This table holds density of states near the Fermi level, density and volume per atom of 7 crystals of two elements. None of it is measured. I calculated everything with PBEsol in GPAW 26.7.0. The mean atomic mass follows from the formula alone.

```
crystal  structure  DOS within 0.2 eV of the Fermi level (states/eV per atom)  density (g/cm³)  mean atomic mass (u)  volume per atom (Å³)
SiSe2        Fd-3m                                                       0.91            2.068                 62.01                  49.8
Mg3S2          R32                                                       0.44            2.206                 27.41                  20.6
GeSn          Pmna                                                       0.10            5.593                 95.67                  28.4
Ti3Sn     P6_3/mmc                                                       1.03            6.289                 65.58                  17.3
PdO2        rutile                                                       0.77            7.140                 46.14                  10.7
FeCo        P2_1/m                                                       0.90            8.644                 57.39                  11.0
TiAu4         I4/m                                                       0.70           16.596                167.15                  16.7
```

A larger volume per atom tends to go with a lower density, though not in every case. One exception: TiAu4 has a larger volume per atom than PdO2, 16.7 Å³ against 10.7 Å³, but its density is higher, 16.596 g/cm³ against 7.140 g/cm³. Heavier atoms explain the result. TiAu4 takes up more volume per atom than PdO2, but its mean atomic mass of 167.15 u against 46.14 u makes it the denser of the two.